### The lattice parameter a, Fermi velocity, density and density of states near the Fermi level of crystals with the zinc-blende structure from calculation

For 6 crystals with the zinc-blende structure, the lattice parameter a, Fermi velocity, density and density of states near the Fermi level were computed at the rev-vdW-DF2 level with Quantum ESPRESSO 7.5. The values are given in the table.

```
crystal	a (Å)	mean Fermi velocity (×10⁵ m/s)	density (g/cm³)	DOS within 0.2 eV of the Fermi level (states/eV per atom)
HS	4.3966	6.48	2.6	0.52
HgF	5.6080	5.83	8.3	0.42
NiSe	5.2986	5.29	6.1	1.01
HgI	7.2053	3.59	5.8	0.83
GeSe	6.2992	3.53	4.0	0.18
YCl	6.1731	2.23	3.5	1.22
```

The values gave no indication of a clear link between the density and the lattice parameter a. The extremes of the density were 8.3 g/cm³ for HgF and 2.6 g/cm³ for HS.